## On the static permittivity and refractive index of crystals of space group P4/mmm

In the table that follows, 9 crystals of space group P4/mmm are listed together with their static permittivity and refractive index, as calculated with PBEsol in VASP.

| crystal | static relative permittivity | long-wavelength refractive index |
|---|---|---|
| CeHfO4 | 40 | 2.58 |
| LiAgCl2 | 38 | 2.06 |
| SrCaO2 | 29 | 1.97 |
| Sr2TeS | 19 | 2.37 |
| Li4SO | 11 | 1.91 |
| Cs2BrCl | 9 | 1.75 |
| CsN3 | 7 | 1.65 |
| KN3 | 6 | 1.58 |
| RbN3 | 6 | 1.59 |

The static permittivity tends to be higher where the refractive index is higher. An exception is provided by Sr2TeS and LiAgCl2. The refractive index is higher for Sr2TeS, at 2.37 compared with 2.06, yet the static permittivity of Sr2TeS is lower, at 19 compared with 38. The 3 crystals that contain nitrogen have a mean static permittivity of 6, while the mean for the remaining crystals is 24.